Crystals of space group C2 that contain nitrogen compared by band gap and effective electron mass

The table lists the band gap and effective electron mass of 6 crystals of space group C2 that contain nitrogen, all calculated with PBE in CP2K 2026.2.

| crystal | band gap (eV) | electron mass (mₑ) |
|---|---|---|
| AlGaN2O8 | 4.070 | 0.64 |
| Hf3Ge3N8 | 1.772 | 0.60 |
| ZrHf2Si2GeN8 | 1.776 | 0.65 |
| Ge3Sn3N8 | 0.385 | 0.13 |
| YSc2AlIn2N6 | 1.582 | 0.49 |
| Sc4AlInN6 | 1.075 | 0.41 |

The band gap spans from 0.385 eV for Ge3Sn3N8 to 4.070 eV for AlGaN2O8. Crystals with a larger effective electron mass mostly have a larger band gap as well.

ZrHf2Si2GeN8 and AlGaN2O8 go against this tendency. ZrHf2Si2GeN8 has the larger effective electron mass (0.65 mₑ against 0.64 mₑ), yet its band gap, 1.776 eV, is smaller than that of AlGaN2O8, 4.070 eV. A similar effective electron mass does not guarantee a similar band gap. AlGaN2O8 and ZrHf2Si2GeN8 have effective electron masses of 0.64 mₑ and 0.65 mₑ but band gaps of 4.070 eV and 1.776 eV.